### Crystals of space group Cmcm and their density and mean nearest-neighbour distance

Calculated values of density and mean nearest-neighbour distance are reported here for 15 crystals of space group Cmcm. They were obtained with the unnamed code at the r2SCAN+D3(BJ) level. Unlike the other columns, the mean atomic mass is obtained from the formula alone and not from the calculations.

| crystal | mean atomic mass (u) | density (g/cm³) | mean nearest-neighbour distance (Å) |
|---|---|---|---|
| LiC2N3 | 12 | 1.8 | 1.36 |
| Li2Mg | 13 | 1.1 | 2.91 |
| CuC2N3 | 22 | 2.8 | 1.29 |
| Ti2AlO5 | 25 | 3.9 | 1.88 |
| AgC2N3 | 29 | 3.6 | 1.33 |
| MgSnO3 | 38 | 5.9 | 2.06 |
| SrO2 | 40 | 3.9 | 1.83 |
| AuC2N3 | 44 | 5.3 | 1.31 |
| BaSr2O3 | 60 | 5.6 | 2.55 |
| BaZnSO | 63 | 5.4 | 2.28 |
| BaInIO2 | 82 | 5.4 | 2.45 |
| BaBiClO2 | 83 | 6.4 | 2.50 |
| BaLuIO2 | 94 | 6.4 | 2.53 |
| TaSe5 | 96 | 6.4 | 2.52 |
| ZrTe5 | 122 | 6.0 | 2.88 |

The values CuC2N3 2.8 g/cm³, AgC2N3 3.6 g/cm³, AuC2N3 5.3 g/cm³ show a monotonic increase in the density as the varying element descends its group. As a rule, though not in every case, the mean atomic mass is higher for crystals whose density is higher. MgSnO3 and BaZnSO depart from this trend: MgSnO3 has the higher density (5.9 g/cm³ against 5.4 g/cm³), yet its mean atomic mass is lower (38 u against 63 u). Because density equals the mean atomic mass divided by the volume per atom, the larger volume per atom of BaZnSO (19.20 Å³, compared with 10.69 Å³ for MgSnO3) makes it the less dense of the two, even though its atoms are heavier. The mean density is 5.8 g/cm³ for the 5 crystals that contain barium and 4.1 g/cm³ for those that do not. A similar density does not imply a similar mean atomic mass: MgSnO3 and ZrTe5 have a density of 5.9 g/cm³ and 6.0 g/cm³ respectively, whereas their mean atomic masses are 38 u and 122 u.